### Calculated elastic constant C11, elastic constant C33 and longitudinal speed of sound for crystals that contain germanium

For 11 crystals that contain germanium, the elastic constant C11, elastic constant C33 and longitudinal speed of sound were calculated with MACE-MPA-0 using MACE. The values are given below.

| crystal | structure | C11 (GPa) | C33 (GPa) | longitudinal speed of sound (km/s) |
|---|---|---|---|---|
| Ge2PbC | R3m | 91 | 99.6 | 3.5 |
| Ge2TeSe | P4/mmm | 98 | 147.3 | 4.1 |
| SiGe2Sn | P-4m2 | 89 | 80.3 | 4.3 |
| Hf3Ge3N8 | P-6 | 121 | 199.8 | 4.4 |
| Zr4NiPt3Ge4 | R3m | 245 | 263.5 | 5.1 |
| Si3Ge2Sn2C3 | P3m1 | 151 | 199.4 | 5.6 |
| Ge3Sn3N8 | P-6 | 183 | 247.5 | 5.8 |
| Si8Ge3Sn | P3m1 | 129 | 166.2 | 6.1 |
| Ti3Co3Si2Ge | P-6 | 265 | 244.1 | 6.8 |
| MgGeO3 | R32 | 292 | 317.2 | 7.7 |
| GeB4 | R-3m | 302 | 318.2 | 8.0 |

In terms of longitudinal speed of sound, GeB4 comes out on top with 8.0 km/s, and Ge2PbC at the bottom with 3.5 km/s. Where a crystal has a higher longitudinal speed of sound than another, its elastic constant C11 is in most cases higher as well. A counterexample is given by Si8Ge3Sn and Zr4NiPt3Ge4. Although Si8Ge3Sn has the higher longitudinal speed of sound (6.1 km/s against 5.1 km/s), a lower elastic constant C11 is obtained for it (129 GPa against 245 GPa).